Comparing maximum shift of a host atom and defect formation energy across indium interstitials

This table lists the maximum shift of a host atom and defect formation energy of 18 indium interstitials. The values were calculated with PBEsol in VASP.

| crystal | crystal structure | defect | max. shift of a host atom (Å) | defect formation energy (eV) |
|---|---|---|---|---|
| In3Sb2As | P-3m1 | In interstitial, cell of 25 atoms | 0.807 | 0.8 |
| InCuO2 | P6_3/mmc | In interstitial, cell of 33 atoms | 0.527 | 2.0 |
| GaInSbP | R3m | In interstitial, cell of 29 atoms | 2.611 | 0.9 |
| InB4Sb4P | I-4 | In interstitial, cell of 31 atoms | 1.099 | 4.2 |
| BaIn4 | I4/mmm | In interstitial, cell of 26 atoms | 1.115 | 2.8 |
| Al3Ga2InN6 | P3m1 | In interstitial, cell of 37 atoms | 1.576 | 6.7 |
| CsInO2 | P6_3/mmc | In interstitial, cell of 33 atoms | 1.182 | 6.2 |
| Mg3In | Cu3Au type | In interstitial, cell of 33 atoms | 0.435 | 2.2 |
| ScInN2 | P3m1 | In interstitial, −1% biaxial strain in the (0001) plane, cell of 37 atoms | 1.080 | 5.4 |
| In3Bi2Sb | Pmm2 | In interstitial, cell of 25 atoms | 1.585 | 1.0 |
| GaInO3 | R-3 | In interstitial, cell of 41 atoms | 0.524 | 5.8 |
| Ga2In3As4P | R3m | In interstitial, cell of 31 atoms | 2.686 | 2.6 |
| InP | zinc blende | In interstitial, cell of 33 atoms | 0.133 | 3.9 |
| InN | zinc blende | In interstitial, cell of 33 atoms | 0.670 | 6.1 |
| Y2Sc3InN6 | Cm | In interstitial, cell of 25 atoms | 2.640 | 9.9 |
| Mg5In | P-62m | In interstitial, cell of 37 atoms | 2.607 | 2.3 |
| In3Au2Sn | R3m | In interstitial, cell of 25 atoms | 0.159 | 1.6 |
| AlInSn2O6 | R3 | In interstitial, cell of 41 atoms | 0.824 | 3.0 |

The table spans values of the defect formation energy from 0.8 eV to 9.9 eV. The top value is found for the In interstitial in Y2Sc3InN6. The bottom value is found for the In interstitial in In3Sb2As. I could not find a clear trend between the maximum shift of a host atom and the defect formation energy in this table.

A similar maximum shift of a host atom does not mean a similar defect formation energy. The In interstitial in Ga2In3As4P and the In interstitial in Y2Sc3InN6 show this with a maximum shift of a host atom of 2.686 Å and 2.640 Å, but a defect formation energy of 2.6 eV and 9.9 eV. The 4 crystals that contain nitrogen have a mean defect formation energy of 7.0 eV. The other crystals have a mean defect formation energy of 2.8 eV.

The defects are neutral. Their energies are for atoms exchanged with the pure elements.